Calculations with SIESTA at the LDA level have now been completed for 7 films with (10-10) faces, and the table gives their ionisation energy, minimum direct gap, mean nearest-neighbour distance and surface energy.

| crystal | crystal structure | film | ionisation energy (eV) | minimum direct gap (eV) | mean nearest-neighbour distance (Å) | surface energy (J/m²) |
|---|---|---|---|---|---|---|
| MgZnSe2(10-10) | P6_3mc | 7.2 Å | 6.10 | 2.08 | 2.4269 | 0.6 |
| CaMgS2(10-10) | R-3m | 5.6 Å | 4.53 | 2.11 | 2.5253 | 1.1 |
| AlP(10-10) | wurtzite | 10.0 Å | 5.66 | 1.84 | 2.3171 | 1.0 |
| K2BrCl(10-10) | R-3m | 7.6 Å | 4.94 | 2.82 | 2.9418 | 0.4 |
| InP(10-10) | wurtzite | 14.6 Å | 5.23 | 0.97 | 2.5091 | 0.7 |
| Al2S3(10-10) | R-3c | 3.5 Å | 6.20 | 2.95 | 2.2810 | 0.5 |
| ZnO(10-10) | wurtzite | 8.4 Å | 6.17 | 1.24 | 1.8910 | 1.4 |

The largest mean nearest-neighbour distance in the table belongs to K2BrCl(10-10), at 2.9418 Å, and the smallest to ZnO(10-10), at 1.8910 Å. Looking across the table, ionisation energy tends to fall as mean nearest-neighbour distance rises, although the trend is not strict. Against this trend, MgZnSe2(10-10) has a larger mean nearest-neighbour distance than AlP(10-10) (2.4269 Å and 2.3171 Å), but its ionisation energy of 6.10 eV is higher than the 5.66 eV of AlP(10-10).